### Computed band gap, volume per atom and density for crystals that contain sulfur

For 9 crystals that contain sulfur, the table gives the band gap, volume per atom and density as calculated with r2SCAN+D3(BJ) in the unnamed plane-wave code. Unlike the other columns, the mean atomic mass comes directly from the formula rather than from the calculations.

```
crystal	band gap (eV)	volume per atom (Å³)	density (g/cm³)	mean atomic mass (u)
In2Cu2Se3S (C2)	0.189	23.29	5.58	78
Nb2S5 (Pmmn)	0.871	27.68	2.97	49
GeSnSeS3 (P1)	2.269	26.31	3.85	61
AlAgS2 (P3m1)	2.371	18.02	4.58	50
WMoSeS3 (Pm)	0.958	18.56	6.78	76
BiAsTe2S (R3m)	0.000	27.96	6.78	114
TaWMoS6 (P3m1)	0.000	18.28	6.59	73
CS2 (Pbcn)	3.072	26.35	1.60	25
NbMoSe2S2 (Pm)	0.000	19.99	5.69	68
```

A larger band gap largely goes together with a lower mean atomic mass, though not for every pair of crystals. The tendency does not hold for In2Cu2Se3S and TaWMoS6. With a band gap of 0.189 eV, In2Cu2Se3S exceeds TaWMoS6 (0.000 eV) in this respect, but its mean atomic mass of 78 u is higher than that of TaWMoS6, which is 73 u. GeSnSeS3 and Nb2S5 form a further counterexample. Although GeSnSeS3 has the larger band gap (2.269 eV versus 0.871 eV), it has a higher mean atomic mass, with 61 u against 49 u for Nb2S5. The 3 crystals that contain molybdenum have a mean band gap of 0.319 eV, and the others one of 1.462 eV.